Mean nearest-neighbour distance and density of crystals of four elements

We calculated the mean nearest-neighbour distance and density of 10 crystals of four elements with PBE, using GPAW. The results are listed below.

| crystal | structure | mean nearest-neighbour distance (Å) | density (g/cm³) |
|---|---|---|---|
| TiTaNbCo9 | P4mm | 2.5465 | 9.954 |
| Hf2NbVSi4 | Pmmm | 2.6350 | 7.897 |
| Zr2HfTiO8 | I-42m | 1.9868 | 6.621 |
| MgSnTeSe | R3m | 2.9290 | 5.325 |
| TiSi4GeN8 | F-43m | 1.9060 | 4.427 |
| AlGa5SbAs5 | P3m1 | 2.5140 | 4.845 |
| Zr2CdHgS6 | R32 | 2.5183 | 4.993 |
| Li4Y3GaSe8 | R3m | 2.5489 | 3.635 |
| Zn2InCuSe4 | I-42m | 2.4783 | 5.305 |
| LiGaSeS | P3m1 | 2.5768 | 4.266 |

In this table the mean nearest-neighbour distance and the density show no clear relation. Similar mean nearest-neighbour distances do not guarantee similar densities: TiTaNbCo9 has 2.5465 Å and 9.954 g/cm³, LiGaSeS has 2.5768 Å and 4.266 g/cm³. Averaged over the 3 crystals that contain gallium, the density is 4.249 g/cm³. For the rest it is 6.360 g/cm³.